### Calculated maximum atomic spin moments of crystals of space group I-42d that contain oxygen

Listed below are the maximum atomic spin moments of 12 crystals of space group I-42d that contain oxygen, as calculated with r2SCAN in VASP. For the crystal structures, a prior relaxation with PBE+U was used. Unlike the other columns, the mean atomic mass was not calculated but taken from the formula.

```
crystal     max. spin moment of an atom (μB)  mean atomic mass (u)
Cs2Mn4O9                                2.75                  42.0
Rb5VFe2O6                               3.47                  49.0
Rb5CrFe2O6                              3.47                  49.1
Cs5FeCo2O6                              3.81                  66.7
Rb4KFe3O6                               3.84                  46.0
Rb5Fe3O6                                3.84                  49.3
Rb3K2Fe3O6                              3.84                  42.7
K5Fe3O6                                 3.85                  32.8
Cs5MnFe2O6                              4.17                  66.2
Rb5MnFe2O6                              4.17                  49.3
Rb5Mn2FeO6                              4.23                  49.2
Rb3K2Mn3O6                              4.29                  42.5
```

At the top end of the maximum atomic spin moment range stands Rb3K2Mn3O6 with 4.29 μB. The bottom end is Cs2Mn4O9 with 2.75 μB. Sorting the entries by mean atomic mass does not put them in any recognisable order of maximum atomic spin moment. A close match in mean atomic mass does not mean a close match in maximum atomic spin moment. Rb5VFe2O6 has 49.0 u and Rb5Mn2FeO6 49.2 u, yet the maximum atomic spin moment is 3.47 μB for the one and 4.23 μB for the other.